## A table of point defects in crystals that contain germanium with their substitution energy and density of states near the Fermi level

For 14 point defects in crystals that contain germanium, the table gives the substitution energy and density of states near the Fermi level. These are calculated values, obtained with r2SCAN in VASP 6.6.1.

| crystal | crystal structure | defect | substitution energy (eV) | DOS within 0.4 eV of the Fermi level (states/eV per atom) |
|---|---|---|---|---|
| Si6GeC5 | Pmm2 | In-doped, cell of 48 atoms | 1.59 | 0.052 |
| Ge7Sn | Amm2 | Al-doped, cell of 32 atoms | -0.07 | 0.105 |
| Si2Ge3Sn5 | R3m | In-doped, cell of 30 atoms | 0.07 | 0.106 |
| SiGeSn2 | P3m1 | In-doped, cell of 32 atoms | 0.00 | 0.114 |
| Ge7Pb | Pmm2 | Sb-doped, cell of 32 atoms | 0.52 | 0.132 |
| SiGeSn | P3m1 | Bi-doped, cell of 24 atoms | 1.20 | 0.190 |
| PdPtGe | Pm | Bi-doped, cell of 27 atoms | 1.38 | 0.207 |
| LaCu2Ge2 | I4/mmm | Ru-doped, cell of 25 atoms | 0.11 | 0.337 |
| MnAlGe | P4/nmm | Hg-doped, cell of 24 atoms | 1.50 | 0.412 |
| Fe6Ge2B | P-62m | Pb-doped, cell of 27 atoms | 2.41 | 0.479 |
| Mo3Ge | Pm-3n | Sb-doped, cell of 32 atoms | 1.13 | 0.493 |
| LaPd2Ge2 | I4/mmm | Zr-doped, cell of 25 atoms | 1.70 | 0.504 |
| SrNi2Ge | P6_3/mmc | Pd-doped, cell of 32 atoms | -0.39 | 0.570 |
| Zr5TaGe4 | P4/m | Si-doped, cell of 30 atoms | -0.14 | 0.595 |

The substitution energy and the density of states near the Fermi level do not appear to be related in any clear way here. Of all the crystals in the table, Si-doped Zr5TaGe4 has the highest density of states near the Fermi level, 0.595 states/eV per atom, and In-doped Si6GeC5 the lowest, 0.052 states/eV per atom. Each defect is neutral, and its energy assumes that atoms are exchanged with the pure elements.